## Crystals of space group Cc and their minimum optical phonon frequency and Poisson's ratio

The minimum optical phonon frequency and Poisson's ratio of 10 crystals of space group Cc were calculated with MACE-MPA-0 in MACE 0.3.16, and the results are collected in the following table.

| crystal | min. optical phonon at Γ (cm⁻¹) | Poisson's ratio |
|---|---|---|
| ZrTiN2O | 147 | 0.308 |
| HfSiN2O | 112 | 0.313 |
| Lu4NbAlO10 | 37 | 0.289 |
| Hf2SiN4 | 71 | 0.278 |
| Ag2PbTe3 | 18 | 0.442 |
| Ti2N2O | 173 | 0.303 |
| NbSbO5 | 106 | 0.249 |
| ZrSiN2O | 109 | 0.355 |
| YNbMn2O6 | 79 | 0.392 |
| TiSiN2O | 102 | 0.317 |

Among these crystals, Ag2PbTe3 has the highest Poisson's ratio (0.442) and NbSbO5 the lowest Poisson's ratio (0.249). Within this set, the Poisson's ratio gives no useful indication of the minimum optical phonon frequency.